## Crystals that contain oxygen compared by degree of spin polarisation near the Fermi level, mean nearest-neighbour distance and density

For 14 crystals that contain oxygen, the degree of spin polarisation near the Fermi level, mean nearest-neighbour distance and density given here were calculated with PBE, using VASP.

```
crystal             degree of spin polarisation (%)  mean nearest-neighbour distance (Å)  density (g/cm³)
Ni2CuTeO6 (R3)                                   93                                 2.00              6.2
SmTiSO2 (P4/mmm)                                 89                                 2.23              5.7
TiOF (R-3m)                                     100                                 2.11              4.4
LuCoNiO4 (R3m)                                   80                                 1.96              7.3
LaFe2SbO6 (R32)                                  56                                 2.05              6.7
LiNi2AgO4 (P2/m)                                 23                                 2.01              6.2
SrRuNO2 (P4/mmm)                                 18                                 2.12              6.3
BaHfFe2O6 (R32)                                  46                                 2.02              7.3
SrZrTi2O6 (P4/mmm)                               11                                 2.08              5.2
SrCoCO2 (P4/mmm)                                 47                                 2.07              5.3
RuSnPb2O6 (Pmm2)                                 24                                 2.11              8.9
PrInPdO4 (I4mm)                                  87                                 2.17              7.6
CrBiPO (P4/nmm)                                  21                                 2.34              7.5
LaCrAsO (P4/nmm)                                 31                                 2.42              6.3
```

The highest degree of spin polarisation near the Fermi level in the table belongs to TiOF (100 %), the lowest to SrZrTi2O6 (11 %). No consistent relation between the mean nearest-neighbour distance and the degree of spin polarisation near the Fermi level can be seen in these data. Averaged over the 3 crystals that contain strontium, the degree of spin polarisation near the Fermi level is 25 %. For the others it is 59 %. These results do not indicate whether every crystal listed can be prepared. Some of them have not been made and exist only in calculations.